### Computed transverse speed of sound, volume per atom and Poisson's ratio of crystals of space group Pm that contain oxygen

Calculated transverse speed of sound, volume per atom and Poisson's ratio are given here for 21 crystals of space group Pm that contain oxygen. The method is MACE-MPA-0, and the program is MACE.

| crystal | transverse speed of sound (km/s) | volume per atom (Å³) | Poisson's ratio |
|---|---|---|---|
| Ba2SrPb3O9 | 1.71 | 16.310 | 0.39 |
| MgZn2SnO4 | 1.97 | 14.106 | 0.38 |
| Lu4S3O3 | 1.99 | 18.443 | 0.28 |
| La2LuYO6 | 2.15 | 15.074 | 0.33 |
| MnZn2CdO4 | 2.32 | 13.907 | 0.38 |
| MgMn2CdO4 | 2.36 | 14.320 | 0.38 |
| MgCdO2 | 2.47 | 14.531 | 0.36 |
| Hf2TiTaO8 | 2.48 | 11.034 | 0.34 |
| La2LuAlO6 | 2.54 | 16.953 | 0.33 |
| MgZn2CuO4 | 2.60 | 12.247 | 0.38 |
| TiTaV2O8 | 2.80 | 11.110 | 0.38 |
| K2Y2S3O | 2.87 | 24.321 | 0.24 |
| Mg3CdO4 | 3.01 | 13.245 | 0.34 |
| GdYH2O4 | 3.15 | 11.652 | 0.29 |
| WGeO5 | 3.21 | 11.986 | 0.24 |
| InFeH2O4 | 3.61 | 9.573 | 0.27 |
| LuYAl2O6 | 3.64 | 11.727 | 0.30 |
| YAl3O6 | 3.67 | 11.326 | 0.31 |
| Si2SnPbO8 | 3.87 | 10.724 | 0.28 |
| SiGe2SnO8 | 4.68 | 9.975 | 0.25 |
| NbSi2GeO8 | 5.25 | 9.562 | 0.25 |

The table shows a tendency. As the volume per atom grows, the transverse speed of sound mostly falls. One exception is K2Y2S3O. Its volume per atom of 24.321 Å³ exceeds the 14.106 Å³ of MgZn2SnO4. Its transverse speed of sound, 2.87 km/s, is nevertheless higher than the 1.97 km/s of MgZn2SnO4. Another departure from the tendency involves Mg3CdO4 and Hf2TiTaO8. Of the two, Mg3CdO4 has the larger volume per atom (13.245 Å³ versus 11.034 Å³). Its transverse speed of sound is higher, however, with 3.01 km/s versus 2.48 km/s for Hf2TiTaO8. The mean volume per atom is 10.087 Å³ for crystals that contain silicon. There are 3 of them. The remaining crystals average 13.992 Å³. At 24.321 Å³, K2Y2S3O has the largest volume per atom in the table. At the other end stands NbSi2GeO8, with 9.562 Å³. For InFeH2O4 the volume per atom is 9.573 Å³, close to the 9.562 Å³ of NbSi2GeO8. The transverse speed of sound of InFeH2O4, 3.61 km/s, differs clearly from the 5.25 km/s of NbSi2GeO8.